## The mean nearest-neighbour distance, surface energy, band gap and electron affinity of films that contain nitrogen compared

Here we look at 7 films that contain nitrogen. Their mean nearest-neighbour distance, surface energy, band gap and electron affinity, given in the table, come from calculations with LDA carried out in VASP.

| crystal | crystal structure | film | mean nearest-neighbour distance (Å) | surface energy (J/m²) | band gap (eV) | electron affinity (eV) |
|---|---|---|---|---|---|---|
| InN(10-10) | wurtzite | 6.1 Å | 2.0493 | 1.4 | 0.6 | 4.85 |
| In3As2N(11-20) | P3m1 | 6.0 Å | 2.3534 | 0.6 | 0.3 | 4.76 |
| ScInN2(010) | C2/m | 6.4 Å | 2.1073 | 2.3 | 0.3 | 4.34 |
| GaInAsN(11-20) | P3m1 | 3.5 Å | 2.0538 | 0.1 | 1.2 | 4.13 |
| LuScAlN3(010) | Imm2 | 6.8 Å | 2.1321 | 1.3 | 0.5 | 3.38 |
| Sc2InN3(11-20) | P3m1 | 6.9 Å | 2.0271 | 1.7 | 1.3 | 3.10 |
| ScAlN2(11-20) | P-6m2 | 5.2 Å | 1.9459 | 1.7 | 1.0 | 2.86 |

Broadly speaking, the crystals with a larger band gap are those with a smaller mean nearest-neighbour distance, though the link is a tendency rather than a rule. One exception is GaInAsN(11-20) compared with InN(10-10). Its band gap of 1.2 eV exceeds the 0.6 eV of InN(10-10), while its mean nearest-neighbour distance of 2.0538 Å is larger than the 2.0493 Å of InN(10-10).